The table below lists the volume per atom and formation energy of 14 crystals that contain oxygen, calculated with SevenNet-0+D3(BJ) in SevenNet.

```
crystal,structure,volume per atom (Å³),formation energy (eV/atom)
Bi2O3,Pccn,17.219,-1.295
Li4GeS3O,Cmc2_1,15.749,-1.339
ScPb2BiO6,Amm2,14.927,-1.686
K4SiSnO6,P2_1/m,15.894,-2.040
HfZn2O4,spinel,11.800,-2.234
Ba4CdO5,I4/mmm,19.983,-2.318
CaHf2SnO6,Amm2,13.990,-3.018
YNbO4,P2_1/c,13.410,-3.070
Y2TaNbO8,P-1,13.335,-3.174
ZrTiO4,Pmmm,11.870,-3.175
Sc2ZrHfO7,Cmc2_1,12.903,-3.335
YTaO4,C2/c,12.391,-3.347
Zr3HfO8,P-4m2,11.352,-3.457
Ce3ZrO8,P4/mmm,12.792,-3.493
```

There was a general trend in the table for the volume per atom to be larger when the formation energy was higher. Comparing HfZn2O4 with Y2TaNbO8 gave an exception. HfZn2O4 had a higher formation energy, -2.234 eV/atom against -3.174 eV/atom, and still a volume per atom that was smaller, 11.800 Å³ against 13.335 Å³.

Likewise, Li4GeS3O had a higher formation energy than Ba4CdO5, -1.339 eV/atom as opposed to -2.318 eV/atom, while the volume per atom of Li4GeS3O was smaller than that of Ba4CdO5, 15.749 Å³ as opposed to 19.983 Å³. Averaged over the 4 crystals that contain zirconium, the volume per atom was 12.229 Å³. For the remaining crystals the mean was 14.870 Å³. The volume per atom ranged from 11.352 Å³ for Zr3HfO8 to 19.983 Å³ for Ba4CdO5.

Whether all of these crystals can actually be made was not shown by the calculations, and some exist only on paper.